### Computed change in volume per atom and distance to the site's neighbours across point defects in crystals that contain silicon

Below are 7 point defects in crystals that contain silicon with their change in volume per atom and distance to the site's neighbours. All values were calculated with PET-OMat-S using UPET.

\begin{tabular}{lrrrr}
\hline
crystal & crystal structure & defect & change in volume (\%) & mean distance to neighbours (Å) \\
\hline
OsSi & P2\_13 & 6.25\% Co & -1.294 & 2.34 \\
Si3Ge & P-6m2 & 1.85\% P & -0.159 & 2.40 \\
Si3GeO8 & Pmmm & 4.17\% Cl & 3.596 & 2.13 \\
SiGe & C2/m & 16.7\% Sb & 4.721 & 2.63 \\
MgSiP2 & I-42d & Ge-doped, cell of 40 atoms & 1.013 & 2.36 \\
Ge2SiN4 & Imma & Bi-doped, cell of 28 atoms & 5.073 & 2.18 \\
Si & I4\_1/amd & 3.12\% In & 3.528 & 2.83 \\
\hline
\end{tabular}

Of all the entries, Si with 3.12% In has the largest distance to the site's neighbours, at 2.83 Å. The smallest distance to the site's neighbours, 2.13 Å, is found for Si3GeO8 with 4.17% Cl. The change in volume per atom does not follow the distance to the site's neighbours in any clear way here.